### Results for crystals of space group Pmm2: effective electron mass, volume per atom and band gap

Calculations with rev-vdW-DF2 in VASP give the effective electron mass, volume per atom and band gap for each of the 9 crystals of space group Pmm2 in the table.

```
crystal	electron mass (mₑ)	volume per atom (Å³)	band gap (eV)
AlGaB2N4	0.520	10.222	2.504
WMo3O8	0.652	11.484	0.537
AlCoAs2O6	0.331	11.553	0.363
In3B5N8	0.252	11.581	0.327
InPb2PO6	0.307	13.712	1.185
SiH5CBrN2Cl2	0.312	14.966	1.267
AlB7As8	0.317	19.261	0.361
NbReW2Se8	0.619	20.730	0.661
NbReW2Te8	2.070	25.625	0.590
```

Sorting the crystals by effective electron mass leaves the band gap without any clear order, so the two appear unrelated in this set. A mean effective electron mass of 1.114 mₑ is found for the 3 crystals that contain tungsten, against 0.340 mₑ for the remaining ones.